For 13 films with (010) faces, density of states near the Fermi level and work function were calculated with vdW-DF-cx in SIESTA and are tabulated below. Prior to these runs, each structure was relaxed with PBE.

```
crystal            crystal structure    film  DOS within 0.2 eV of the Fermi level (states/eV per atom)  work function (eV)
TaW(010)                        Cmmm   6.9 Å                                                      0.898                 4.5
Ru2AsP(010)                   Pmc2_1  13.0 Å                                                      0.510                 4.0
NaY2ScS4(010)                   C2/m   3.9 Å                                                      0.591                 2.3
In3Ag2Au3Pd4(010)               Imm2  18.9 Å                                                      0.375                 4.3
PdPtSi2(010)                  Pmc2_1  18.2 Å                                                      0.417                 4.8
CoNiPt(010)                     Imm2   3.6 Å                                                      1.652                 4.8
VMo4(010)                       Fmmm   4.4 Å                                                      1.086                 4.3
Sc2Pt3Si2(010)                  Pbam  13.1 Å                                                      0.385                 3.5
Ba3Al2Si2(010)                  Immm  12.8 Å                                                      0.592                 1.9
LaNiC2(010)                     Amm2   4.6 Å                                                      0.755                 3.0
WMoC(010)                   P2_12_12  10.5 Å                                                      0.695                 3.4
PdPtSiGe(010)                 Pmc2_1  12.3 Å                                                      0.451                 4.7
W3MoSi8(010)                    Immm  11.8 Å                                                      0.439                 4.5
```

Values of density of states near the Fermi level run from 0.375 states/eV per atom (In3Ag2Au3Pd4(010)) up to 1.652 states/eV per atom (CoNiPt(010)). The density of states near the Fermi level and the work function show no clear relation in this table. For the 5 entries that contain silicon, the mean density of states near the Fermi level comes to 0.457 states/eV per atom, compared with 0.820 states/eV per atom for the rest.